We consider 9 crystals that contain aluminium. Their phonon-limited resistivity at 300 K, c-axis product of resistivity and mean free path, formation energy and Drude plasma energy were computed in the unnamed code at the r2SCAN level and are listed below.

| crystal | structure | resistivity from phonons at 300 K (μΩ cm) | c-axis product of resistivity and mean free path (×10⁻¹⁶ Ω m²) | formation energy (eV/atom) | Drude plasma energy (eV) |
|---|---|---|---|---|---|
| Al2Ni | P-3m1 | 6.50 | 8.9 | -0.31 | 6.4 |
| AlRu5 | P-6m2 | 13.22 | 23.8 | -0.13 | 5.9 |
| AlRh2W | P4/mmm | 7.66 | 15.0 | -0.64 | 5.4 |
| AlCuPt2 | P4/mmm | 10.91 | 15.4 | -0.75 | 4.4 |
| Al5Mo | R32 | 19.17 | 17.1 | -0.26 | 4.2 |
| TiAl2Ag | P-6m2 | 23.82 | 40.6 | -0.22 | 3.8 |
| Hf2Al3Pd | R-3m | 27.79 | 11.7 | -0.68 | 3.8 |
| TaAl3Rh2 | P4mm | 46.61 | 23.5 | -0.73 | 2.6 |
| LaAlSi | P-6m2 | 35.68 | 50.0 | -0.74 | 2.4 |

On the whole, the Drude plasma energy is lower where the phonon-limited resistivity at 300 K is higher. This is a tendency, not a law. AlRu5 is an exception. Its phonon-limited resistivity at 300 K is higher than that of AlRh2W (13.22 μΩ cm against 7.66 μΩ cm). Yet its Drude plasma energy, 5.9 eV, is higher than that of AlRh2W, 5.4 eV. At the top of the range lies TaAl3Rh2, with a phonon-limited resistivity at 300 K of 46.61 μΩ cm. At the bottom lies Al2Ni, with 6.50 μΩ cm.